Density of states near the Fermi level, maximum shift of a host atom and defect formation energy, computed for silicon vacancies

Listed here are 16 silicon vacancies with their density of states near the Fermi level, maximum shift of a host atom and defect formation energy. The values come from calculations with r2SCAN, run in VASP.

```
crystal     crystal structure                                                      defect  DOS within 0.4 eV of the Fermi level (states/eV per atom)  max. shift of a host atom (Å)  defect formation energy (eV)
SiP2                     Pa-3                                Si vacancy, cell of 23 atoms                                                      0.294                           0.06                         3.041
Ti4Si3Ge                 Fmmm  Si vacancy (next to 2 Ge, 2 Si and 8 Ti), cell of 31 atoms                                                      0.641                           0.07                         1.872
Ta5Si3                 I4/mcm                 Si vacancy (10-fold site), cell of 31 atoms                                                      0.319                           0.07                         4.206
NbWSi4                   Cmmm   Si vacancy (next to 3 Nb, 5 Si and 2 W), cell of 35 atoms                                                      0.325                           0.08                         3.049
ZrWSi                   P-62m         Si vacancy (next to 3 W and 6 Zr), cell of 26 atoms                                                      0.705                           0.09                         3.701
TiTaSi4                P2_1/m                  Si vacancy (site 4 of 4), cell of 23 atoms                                                      0.295                           0.13                         0.288
PdPt7Si7Ge                 Pm                  Si vacancy (site 4 of 5), cell of 31 atoms                                                      0.224                           0.14                         0.738
Nb2MoSi6                 C222  Si vacancy (next to 3 Mo, 2 Nb and 9 Si), cell of 35 atoms                                                      0.331                           0.18                         1.996
Si7C                    P-4m2                  Si vacancy (site 1 of 4), cell of 31 atoms                                                      0.165                           0.25                         3.253
ZrHfTi2Si8                 Pm                  Si vacancy (site 6 of 8), cell of 23 atoms                                                      0.295                           0.27                         0.979
TiPt3Si4                   Pm                  Si vacancy (site 3 of 4), cell of 31 atoms                                                      0.458                           0.29                         1.787
Si3GeSnC3                P3m1                  Si vacancy (next to 4 C), cell of 31 atoms                                                      0.157                           0.30                         4.199
Si4SnC                   Imm2                  Si vacancy (site 2 of 4), cell of 29 atoms                                                      0.067                           0.48                         0.008
Si2GeSnC2               I-4m2                                Si vacancy, cell of 29 atoms                                                      0.161                           0.49                         0.833
Si3C                    P-4m2                  Si vacancy (next to 2 C), cell of 31 atoms                                                      0.192                           0.50                         1.373
Si4GeC3                  Amm2                  Si vacancy (next to 3 C), cell of 31 atoms                                                      0.069                           1.82                        -0.519
```

Crystals with a higher density of states near the Fermi level tend to have a smaller maximum shift of a host atom. The Si vacancy in TiPt3Si4 runs against this tendency: its density of states near the Fermi level of 0.458 states/eV per atom is higher than that of the Si vacancy in SiP2 (0.294 states/eV per atom), yet its maximum shift of a host atom, 0.29 Å, is larger than the 0.06 Å of the Si vacancy in SiP2. Between the Si vacancy in SiP2, at 0.06 Å, and the Si vacancy in Si4GeC3, at 1.82 Å, lie all other maximum shifts of a host atom of the table. Split by whether they contain carbon, the crystals give mean maximum shifts of a host atom of 0.64 Å for the 6 that do and 0.14 Å for the others. Defect energies are given for neutral defects, with atoms exchanged with the pure elements.